The formation energy and mean nearest-neighbour distance of 17 crystals of space group C2/m are given below. These values come from calculations with PET-OMAD-S in UPET 0.3.1. The mean atomic mass is not a calculated result. It follows directly from the chemical formula.

```
crystal,formation energy (eV/atom),mean atomic mass (u),mean nearest-neighbour distance (Å)
Al5Ga2,0.01,39,2.83
Ti2Mo3,-0.09,77,2.67
Ge4Te2SeS,-0.16,82,2.78
WSnTeSe3,-0.21,111,2.60
Pb2TeSe,-0.44,155,3.08
Pb6Te2SeS3,-0.47,139,3.00
ZrTiW2C4,-0.50,69,2.15
KCu3S2,-0.50,49,2.40
HfTiMo2C4,-0.52,58,2.14
Nb4C3N2,-0.54,48,2.13
Nb6C5,-0.70,56,2.14
ZrTa3C4,-0.80,85,2.22
Ta3Nb4N7,-1.16,72,2.16
Y2Sc2InN5,-1.52,45,2.27
ZrTaN2,-1.63,75,2.20
Hf3Ti4N7,-1.93,59,2.14
ZrTi5N6,-1.93,35,2.08
```

Of all the crystals, Pb2TeSe has the largest mean nearest-neighbour distance, with 3.08 Å. At the other end stands ZrTi5N6, with 2.08 Å. A tendency appears when we sort by the formation energy. As the formation energy becomes higher, the mean nearest-neighbour distance mostly becomes larger. HfTiMo2C4 and Y2Sc2InN5 run against this tendency. Although HfTiMo2C4 has the higher formation energy (−0.52 eV/atom, compared with −1.52 eV/atom for Y2Sc2InN5), its mean nearest-neighbour distance of 2.14 Å is smaller than the 2.27 Å of Y2Sc2InN5. Likewise, Nb4C3N2 does not follow the tendency when set beside ZrTaN2. Its formation energy of −0.54 eV/atom is higher than the −1.63 eV/atom of ZrTaN2. Its mean nearest-neighbour distance of 2.13 Å is nevertheless smaller than the 2.20 Å of ZrTaN2.